Lattice parameter a and net spin moment per atom of crystals of space group P31c

Below are PBE+U values of lattice parameter a and net spin moment per atom for 9 crystals of space group P31c, obtained with VASP. Mean atomic masses derive from the chemical formulas, not from the calculations.

```
crystal     mean atomic mass (u)  a (Å)  net moment per atom (μB)
RbVCuO4                    37.71  5.534                       0.1
VAgPdF6                    42.14  5.678                       0.0
Li2V3MnO8                  24.97  5.925                       0.6
Li2V3NiO8                  25.24  5.876                       0.0
MnBi3O6                    77.79  7.699                       0.4
Li2Mn3SbO8                 30.60  6.013                       0.9
NaVPdF6                    32.70  5.522                       0.0
Li2V3ZnO8                  25.72  5.903                       0.2
Li2MgV3O8                  22.79  5.891                       0.2
```

The 3 crystals that contain manganese have a mean net spin moment per atom of 0.6 μB, against 0.1 μB for the rest. Crystals with a larger net spin moment per atom mostly have a larger lattice parameter a as well. Counter to this, the lattice parameter a of RbVCuO4 (5.534 Å) is smaller than that of Li2V3NiO8 (5.876 Å), although RbVCuO4 has the larger net spin moment per atom (0.1 μB against 0.0 μB).